The table below gives the density and volume per atom of 10 crystals that contain sulfur, which I calculated with SevenNet-l3i5 in SevenNet. Note on the table: the mean atomic mass is taken from the formula and is not a calculated quantity.

| crystal | mean atomic mass (u) | density (g/cm³) | volume per atom (Å³) |
|---|---|---|---|
| HgSnPb4S6 (P-3m1) | 111.70 | 7.178 | 25.842 |
| ZnCdSeS (P3m1) | 72.21 | 4.828 | 24.837 |
| Mn2TeS (R3m) | 67.38 | 4.242 | 26.381 |
| Ge2SeS (R-3m) | 64.07 | 4.931 | 21.575 |
| Zn5Cd2SeS6 (R3m) | 58.79 | 4.383 | 22.270 |
| YGaCu2S4 (I-4) | 51.75 | 4.025 | 21.348 |
| NaSnS2 (P4/mmm) | 51.45 | 3.947 | 21.645 |
| KMnS2 (C2/c) | 39.54 | 2.743 | 23.938 |
| LiVS2 (C2/m) | 30.50 | 3.327 | 15.225 |
| Na3LiS4 (P-6m2) | 25.52 | 1.992 | 21.270 |

On the whole, the volume per atom rises with the mean atomic mass, though not for every pair. The tendency does not hold for Ge2SeS and KMnS2. Although Ge2SeS has the higher mean atomic mass, 64.07 u compared with 39.54 u, its volume per atom of 21.575 Å³ is smaller than the 23.938 Å³ of KMnS2. Mn2TeS has the largest volume per atom in the table, at 26.381 Å³, and LiVS2 the smallest, at 15.225 Å³.